Calculated band gaps of crystals that contain oxygen

I calculated the band gaps of 18 crystals that contain oxygen with PBEsol, using GPAW 26.7.0, and collected the results in the table below. The geometries were relaxed with PBE in a separate step before I ran these calculations. Unlike the other columns, the mean atomic mass needs no calculation beyond the formula.

| crystal | band gap (eV) | mean atomic mass (u) |
|---|---|---|
| In2O3 (Ia-3) | 0.9 | 56 |
| KLaTi2O6 (Pmm2) | 2.1 | 37 |
| BaCaYTaO6 (F-43m) | 3.3 | 54 |
| ReWO6 (P4/mmm) | 0.0 | 58 |
| NbRuPb2O6 (P4/mmm) | 0.0 | 70 |
| NbV2MoO8 (Pmmm) | 0.0 | 35 |
| HfTi3O8 (P2/m) | 1.9 | 38 |
| CsScHf2O6 (P4/mmm) | 1.7 | 63 |
| LaNbO4 (P-4m2) | 1.3 | 49 |
| La2O3 (Ia-3) | 3.4 | 65 |
| MgPb2TeO6 (P4/mmm) | 0.0 | 66 |
| Sr2ZrFeO6 (Fm-3m) | 0.0 | 42 |
| RhIrO4 (Cmmm) | 0.0 | 60 |
| FeO (rock salt) | 0.0 | 36 |
| AlGaO3 (R3m) | 2.7 | 29 |
| WMoO6 (Cmm2) | 1.1 | 47 |
| TaAlO4 (I4_1/a) | 3.5 | 45 |
| Ba2ZrTiO6 (P4mm) | 2.3 | 51 |

I could not find a clear link between the band gap and the mean atomic mass in these data. Keep in mind that PBEsol band gaps tend to be smaller than the measured gaps.